Using UPET, we computed the elastic constant C12, Poisson's ratio, volume per atom and elastic constant C11 of 8 elemental crystals at the PET-OMat-S level. The results are listed in the table.

| crystal | structure | C12 (GPa) | Poisson's ratio | volume per atom (Å³) | C11 (GPa) |
|---|---|---|---|---|---|
| Na | I4/mmm | 7.48 | 0.351 | 36.935 | 9 |
| Bi | Pm-3m | 18.22 | 0.321 | 35.257 | 97 |
| Te | P3_221 | 14.82 | 0.291 | 35.173 | 32 |
| Y | fcc | 29.49 | 0.298 | 32.331 | 47 |
| Mg | R-3m | 19.06 | 0.253 | 22.732 | 55 |
| Si | diamond | 56.27 | 0.219 | 20.423 | 147 |
| Au | fcc | 130.77 | 0.490 | 17.939 | 133 |
| Pd | fcc | 149.55 | 0.394 | 15.328 | 178 |

In general, the volume per atom decreases as the elastic constant C12 increases, so that a higher elastic constant C12 mostly goes with a smaller volume per atom. This trend is not without exceptions. Bi has a higher elastic constant C12 than Te (18.22 GPa against 14.82 GPa), yet its volume per atom is larger (35.257 Å³ against 35.173 Å³).